### Exercise: band gap, formation energy and mean nearest-neighbour distance of crystals that contain phosphorus

Below are 8 crystals that contain phosphorus. Their band gap, formation energy and mean nearest-neighbour distance were computed at the r2SCAN level with VASP 6.6.1. One column is not a calculated result. The mean atomic mass follows from the formula of each crystal.

| crystal | band gap (eV) | mean atomic mass (u) | formation energy (eV/atom) | mean nearest-neighbour distance (Å) |
|---|---|---|---|---|
| Ga2PN (Pmc2_1) | 0.6 | 46.11 | -0.41 | 2.07 |
| Al4Sb2PN (R3m) | 0.0 | 49.55 | -0.24 | 2.30 |
| Al2GaInAs2P2 (Cm) | 1.3 | 56.29 | -0.52 | 2.43 |
| In2PN (R3m) | 0.0 | 68.66 | -0.05 | 2.28 |
| WP2 (Pa-3) | 0.0 | 81.93 | 0.38 | 2.33 |
| Ca2Mg4Bi3P (P3m1) | 1.0 | 83.53 | -0.77 | 2.87 |
| In3AgP2Se2 (P-4m2) | 0.4 | 84.03 | -0.45 | 2.58 |
| In2SbP (R3m) | 0.0 | 95.59 | -0.24 | 2.63 |

Next we compare the band gap with the formation energy. Crystals with a larger band gap mostly have a lower formation energy. An example against the trend is Ga2PN compared with In3AgP2Se2. With 0.6 eV against 0.4 eV, Ga2PN has the larger band gap. Its formation energy, however, is higher: -0.41 eV/atom against -0.45 eV/atom.